We computed densities of states near the Fermi level with PBE in CP2K for 13 crystals that contain nitrogen, and the table gives the results. For the structures, we relied on a prior relaxation with PBEsol. The mean atomic mass simply comes from the formula and is not an output of the calculations.

```
crystal     structure  DOS within 0.2 eV of the Fermi level (states/eV per atom)  mean atomic mass (u)
Hf3MoN2          Amm2                                                      0.467                109.91
Ta4N5            I4/m                                                      0.167                 88.20
In3As2N          P3m1                                                      0.130                 84.72
WMo3N4           P2/m                                                      0.437                 65.96
Zr3CN             R3m                                                      0.691                 59.94
Hf2Ti3C2N3         Cm                                                      0.306                 56.66
Nb4VC2N3           Cm                                                      0.463                 48.86
Ru2NClF2         Pmmm                                                      0.499                 48.27
ZrTiNbN3         P3m1                                                      0.394                 45.67
GaB4Sb2N3         R3m                                                      0.206                 39.85
ZrSi2N3         P-3m1                                                      0.252                 31.57
Ti2NClF2         Pmmm                                                      0.415                 30.53
Ti4C3N          Pm-3m                                                      0.220                 30.19
```

Looking at the density of states near the Fermi level, Zr3CN sits at the top with 0.691 states/eV per atom, while In3As2N is at the bottom with 0.130 states/eV per atom. There is no obvious pattern linking the density of states near the Fermi level to the mean atomic mass in these results. With densities of states near the Fermi level of 0.467 states/eV per atom and 0.463 states/eV per atom, Hf3MoN2 and Nb4VC2N3 are almost alike in this respect, yet their mean atomic masses differ clearly (109.91 u and 48.86 u).